## Density, density of states near the Fermi level and volume per atom of crystals of three elements

The table lists the density, density of states near the Fermi level and volume per atom of 8 crystals of three elements, calculated with PBE in CP2K 2026.2.

\begin{tabular}{lrrr}
\hline
crystal & density (g/cm³) & DOS within 0.2 eV of the Fermi level (states/eV per atom) & volume per atom (Å³) \\
\hline
TaNbN2 (C2/m) & 11.679 & 0.190 & 10.7 \\
Co2NiSi6 (P-3m1) & 4.924 & 0.234 & 12.9 \\
Cu6SnSb (P4/mmm) & 8.566 & 0.296 & 15.1 \\
LaPd2P2 (I4/mmm) & 7.643 & 0.302 & 18.0 \\
NbAl6W (P4/mmm) & 5.832 & 0.404 & 15.6 \\
ZrCo2Si2 (I4/mmm) & 6.528 & 0.515 & 13.5 \\
CoAuAs2 (P-3m1) & 9.810 & 0.727 & 17.2 \\
Ca2LiMg (Heusler) & 1.439 & 1.015 & 32.1 \\
\hline
\end{tabular}

Ca2LiMg and TaNbN2 mark the two ends of the density of states near the Fermi level range, at 1.015 states/eV per atom and 0.190 states/eV per atom respectively. A higher density of states near the Fermi level is, for most entries, accompanied by a larger volume per atom. Compared with LaPd2P2, ZrCo2Si2 combines a higher density of states near the Fermi level (0.515 states/eV per atom versus 0.302 states/eV per atom) with a smaller volume per atom (13.5 Å³ versus 18.0 Å³), contrary to the tendency stated above. Volumes calculated with PBE are usually slightly larger than measured ones, so the densities are slightly too low.